**Volume per atom and Poisson's ratio of crystals that contain oxygen**

Calculations with MACE-MPA-0 in MACE gave volume per atom and Poisson's ratio for 13 crystals that contain oxygen, as tabulated below.

```
crystal      structure  volume per atom (Å³)  Poisson's ratio
AlCuO2        P6_3/mmc                  10.3             0.31
ScGaCu2O4        P-31m                  12.3             0.34
Li4ZrHfO6           C2                  10.3             0.24
BaSrCu2O4          P-1                  15.9             0.30
HfTi2NbO8         C2/m                  11.7             0.31
Mg6Al3GaO12         Cm                  11.1             0.37
Mg2TiGeO6         C2/m                   9.7             0.35
Mg2ZnCdO4         C2/m                  10.9             0.30
Al2InCuO4        P-6m2                  11.4             0.28
HfSi3PbO9        P-6c2                  14.2             0.29
MgSb2O6           Cmmm                  11.8             0.26
CaLa2HfO6       P2_1/c                  14.7             0.30
TaNbAl2O8         Pnc2                  10.4             0.29
```

BaSrCu2O4 has the largest volume per atom, 15.9 Å³, and Mg2TiGeO6 the smallest, 9.7 Å³. The data show no consistent pattern between volume per atom and Poisson's ratio.